For this exercise we took 10 crystals that contain tin and calculated their volume per atom and formation energy with PBEsol, using VASP 6.6.1. The results are in the table.

| crystal | structure | volume per atom (Å³) | formation energy (eV/atom) |
|---|---|---|---|
| Si4SnC | P1 | 18.04 | 0.203 |
| MgSnN2 | P3m1 | 14.04 | −0.358 |
| Si3GeSn2Sb8 | Pm | 30.34 | 0.249 |
| NbV2SnO8 | Immm | 10.92 | −2.304 |
| SnSiO4 | C2 | 17.91 | −2.096 |
| Sr3Hf2SnO9 | Cmmm | 13.63 | −3.097 |
| In2AgSn2 | I4mm | 23.86 | 0.003 |
| Ca6GeSnO2 | Fm-3m | 21.14 | −1.672 |
| SnS2 | Fd-3m | 23.12 | −0.432 |
| SiSn3Se4S4 | P1 | 27.81 | −0.366 |

The largest volume per atom in the table belonged to Si3GeSn2Sb8, with 30.34 Å³, and the smallest to NbV2SnO8, with 10.92 Å³. As a rule, a higher formation energy went along with a larger volume per atom in this table. The rule was a tendency, and it had exceptions. The trend did not hold for every pair. Si4SnC had the higher formation energy (0.203 eV/atom against −0.366 eV/atom), yet its volume per atom (18.04 Å³) was smaller than that of SiSn3Se4S4 (27.81 Å³).